Sheets that contain tellurium: electron affinity, ionisation energy and band gap

Each row holds one of 12 sheets that contain tellurium. The columns give the electron affinity, ionisation energy and band gap, calculated with PBE in GPAW. The crystal structures had been relaxed with PBEsol before these calculations.

\begin{tabular}{lrrr}
\hline
crystal & electron affinity (eV) & ionisation energy (eV) & band gap (eV) \\
\hline
GaIn5Te4Se2 & 3.89 & 5.475 & 1.6 \\
BiSb3Te2Se2S2 & 4.51 & 5.149 & 0.6 \\
Sc2Sb2Te3S3 & 4.12 & 5.012 & 0.9 \\
GaIn5Te5Se & 4.22 & 5.465 & 1.2 \\
Sb2As2Te3S3 & 4.28 & 4.594 & 0.3 \\
Bi6Te6Se2S & 4.48 & 5.371 & 0.9 \\
In2SbAsTe3Se3 & 4.91 & 5.370 & 0.5 \\
GeBi2Te4 & 4.13 & 5.118 & 1.0 \\
BiSbTe2S & 4.32 & 5.133 & 0.8 \\
GaIn2Te3 & 3.73 & 5.367 & 1.6 \\
HfTeS & 4.84 & 5.061 & 0.2 \\
Zr4TeSe3S4 & 5.08 & 5.390 & 0.3 \\
\hline
\end{tabular}

As a rule, a larger electron affinity comes with a smaller band gap. The trend is clear but not strict. BiSb3Te2Se2S2 and Sb2As2Te3S3 form an exception. The electron affinity of BiSb3Te2Se2S2 is 4.51 eV, against 4.28 eV for Sb2As2Te3S3. The band gap of BiSb3Te2Se2S2 is 0.6 eV, which is larger than the 0.3 eV of Sb2As2Te3S3.